The table below covers 6 crystals of space group Pmm2 that contain nitrogen. For each one it gives the lattice parameter a and minimum direct gap as I computed them with rVV10 in the unnamed code.

| crystal | a (Å) | minimum direct gap (eV) |
|---|---|---|
| Ga2B2AsN3 | 3.102 | 1.1 |
| AlBN2 | 2.776 | 2.7 |
| GaB3As2N2 | 3.177 | 1.1 |
| AlGaB2N4 | 2.797 | 2.4 |
| Al2B2AsN3 | 3.038 | 1.2 |
| GaB3P2N2 | 3.075 | 1.4 |

- Of all the entries, GaB3As2N2 comes out with the largest lattice parameter a (3.177 Å), while the smallest lattice parameter a belongs to AlBN2 (2.776 Å).
- As a rough trend, the entries with a larger minimum direct gap have a smaller lattice parameter a.
- One case that doesn't fit is GaB3P2N2 compared with Al2B2AsN3. The minimum direct gap of GaB3P2N2 is 1.4 eV and that of Al2B2AsN3 is 1.2 eV, but the lattice parameter a of GaB3P2N2 (3.075 Å) is larger than the 3.038 Å of Al2B2AsN3.
- The mean lattice parameter a is 2.870 Å among the 3 crystals that contain aluminium, against 3.118 Å among those that don't.